# Computed Fermi velocity and density of states near the Fermi level of crystals of two elements

For 15 crystals of two elements, the Fermi velocity and density of states near the Fermi level given here come from PW91 calculations run in FLEUR MaX-R8.1. The crystal structures were relaxed beforehand with PBE. The mean atomic mass is not a calculated result but follows from the formula.

| crystal | mean Fermi velocity (×10⁵ m/s) | DOS within 0.2 eV of the Fermi level (states/eV per atom) | mean atomic mass (u) |
|---|---|---|---|
| CoO (P4_2/mmc) | 1.509 | 1.18 | 37 |
| NiCu (C2/m) | 2.376 | 1.08 | 61 |
| NiPd (CsCl type) | 2.894 | 1.41 | 83 |
| FeNi3 (Cu3Au type) | 2.927 | 0.76 | 58 |
| FePt3 (Cu3Au type) | 3.033 | 1.08 | 160 |
| FeCo3 (Cu3Au type) | 3.105 | 1.03 | 58 |
| Pt3W (I4/mmm) | 4.119 | 0.72 | 192 |
| FePd2 (P-3m1) | 4.255 | 0.80 | 90 |
| YGe (Cmcm) | 4.458 | 0.52 | 81 |
| NbN (NiAs type) | 4.495 | 0.21 | 53 |
| VC (rock salt) | 4.624 | 0.57 | 31 |
| TiGa3 (I4/mmm) | 5.360 | 0.38 | 64 |
| Al2Ni (Immm) | 7.876 | 0.26 | 38 |
| LuGa3 (Cu3Au type) | 8.049 | 0.38 | 96 |
| BiSe (rock salt) | 9.381 | 0.75 | 144 |

Where the Fermi velocity is higher, the density of states near the Fermi level is mostly lower. Compare BiSe with NbN: the Fermi velocity is 9.381 ×10⁵ m/s against 4.495 ×10⁵ m/s, while the density of states near the Fermi level is 0.75 states/eV per atom against 0.21 states/eV per atom, so the density of states near the Fermi level of BiSe is higher despite its higher Fermi velocity. The Fermi velocities span 1.509 ×10⁵ m/s (CoO) to 9.381 ×10⁵ m/s (BiSe). With Fermi velocities of 2.894 ×10⁵ m/s and 2.927 ×10⁵ m/s, NiPd and FeNi3 are almost alike in Fermi velocity, yet their densities of states near the Fermi level differ clearly: 1.41 states/eV per atom against 0.76 states/eV per atom.